### Crystals with the fcc structure: transverse speed of sound, elastic constant C11, Fermi velocity and density of states near the Fermi level

Below are 6 crystals with the fcc structure. The transverse speed of sound, elastic constant C11, Fermi velocity and density of states near the Fermi level shown for them are SCAN results from VASP.

| crystal | transverse speed of sound (km/s) | C11 (GPa) | mean Fermi velocity (×10⁵ m/s) | DOS within 0.2 eV of the Fermi level (states/eV per atom) |
|---|---|---|---|---|
| Cu | 2.59 | 219.6 | 11.462 | 0.283 |
| Zr | 2.27 | 114.5 | 4.998 | 1.423 |
| Ag | 1.74 | 138.9 | 14.753 | 0.254 |
| Ni | 3.61 | 346.6 | 3.612 | 1.194 |
| Ir | 3.40 | 714.8 | 9.028 | 0.767 |
| Pd | 1.88 | 227.7 | 3.014 | 2.012 |

Put the elastic constant C11 next to the transverse speed of sound. Where the elastic constant C11 is higher, the transverse speed of sound is mostly higher as well. Not every pair follows this. For Ag, the elastic constant C11 is 138.9 GPa, above the 114.5 GPa of Zr. But the transverse speed of sound of Ag is 1.74 km/s, which is lower than the 2.27 km/s of Zr. Ir has the highest elastic constant C11 here, 714.8 GPa. Zr has the lowest, 114.5 GPa.